**Worked example: density, bulk modulus, volume per atom and shear modulus of crystals of three elements**

In this example, 8 crystals of three elements are compared. Their density, bulk modulus, volume per atom and shear modulus were calculated with PET-OMat-S, using UPET.

```
crystal            density (g/cm³)  bulk modulus (GPa)  volume per atom (Å³)  shear modulus (GPa)
MnFe2Ni3 (Pmmm)               8.31               97.00                 11.41                 62.6
V2CrRh5 (Imm2)               10.21              208.62                 13.59                100.3
Co2Pt4Ge3 (Amm2)             14.15              176.70                 14.56                 43.7
NbSbTe8 (P422)                6.07               18.29                 33.80                  9.4
Zr3Ag4Ge2 (P-62m)             8.32              113.71                 18.85                 45.8
HfNiSi2 (Pmma)                8.12              134.62                 15.01                 66.2
MnTeSe (P2_1/c)               7.61               95.52                 19.03                 59.4
Sr3Ni2O5 (Immm)               5.37               91.25                 14.23                 53.7
```

As a rule, crystals with a higher bulk modulus are seen to have a higher density as well, although there are exceptions. The trend does not hold everywhere. Compared with Co2Pt4Ge3, V2CrRh5 has a higher bulk modulus (208.62 GPa against 176.70 GPa), but its density is lower (10.21 g/cm³ against 14.15 g/cm³). Of all crystals in the table, V2CrRh5 has the highest bulk modulus, 208.62 GPa, while NbSbTe8 has the lowest bulk modulus, 18.29 GPa.